## Crystals that contain indium: band gaps

We calculated the band gaps of 10 crystals that contain indium with WC. The calculations were run in Quantum ESPRESSO. The results are in the table. The relaxation of the structures was done beforehand, with PBE. The mean atomic mass follows from the formula alone. It is not a result of the calculations.

| crystal | structure | mean atomic mass (u) | band gap (eV) |
|---|---|---|---|
| InP | zinc blende | 72.9 | 0.29 |
| In2SbAs | R3m | 106.6 | 0.00 |
| InTlSeS | P4/mmm | 107.6 | 0.00 |
| Sc2GaInN4 | Fmmm | 41.3 | 1.41 |
| GaInN2 | P4/nmm | 53.1 | 0.30 |
| GaInSbAs | Pmm2 | 95.3 | 0.00 |
| Zr2HfIn | Heusler | 118.9 | 0.00 |
| In2SbAs | P-4m2 | 106.6 | 0.00 |
| Sc2GaInN4 | Pmm2 | 41.3 | 1.54 |
| Al2InAs3 | P3m1 | 65.6 | 0.55 |

There is a trend in the table. Crystals with a larger band gap tend to have a lower mean atomic mass. An exception is Al2InAs3. Its band gap is larger than that of GaInN2, at 0.55 eV against 0.30 eV. Its mean atomic mass is higher, though, at 65.6 u against 53.1 u. The mean band gap is 1.08 eV for the 3 crystals that contain nitrogen. It is 0.12 eV for the other crystals.